# Data set on crystals of two elements: Fermi velocity, mean nearest-neighbour distance and degree of spin polarisation near the Fermi level

Listed below are 6 crystals of two elements and their Fermi velocity, mean nearest-neighbour distance and degree of spin polarisation near the Fermi level, each computed in the unnamed code with PBE.

```
crystal   structure  mean Fermi velocity (×10⁵ m/s)  mean nearest-neighbour distance (Å)  degree of spin polarisation (%)
CoCu3         Fm-3m                            1.90                                 2.48                               75
NiAu           R-3m                            2.91                                 2.69                               67
Fe3Ge    Cu3Au type                            2.57                                 2.57                               54
FeNi         P4/mmm                            4.61                                 2.51                               44
MnSb      NiAs type                            4.80                                 2.75                                5
MnNi3    Cu3Au type                            2.42                                 2.52                                4
```

- When the crystals are compared in pairs, the one with the larger mean nearest-neighbour distance usually also has the higher Fermi velocity.
- Compare Fe3Ge and FeNi: the mean nearest-neighbour distance is larger for Fe3Ge (2.57 Å against 2.51 Å), whereas the Fermi velocity of Fe3Ge is lower (2.57 ×10⁵ m/s against 4.61 ×10⁵ m/s). This does not follow the tendency.
- The mean nearest-neighbour distance hardly distinguishes FeNi from MnNi3, at 2.51 Å and 2.52 Å, whereas their Fermi velocities differ markedly, 4.61 ×10⁵ m/s against 2.42 ×10⁵ m/s.
- The mean nearest-neighbour distances range from 2.48 Å for CoCu3 to 2.75 Å for MnSb.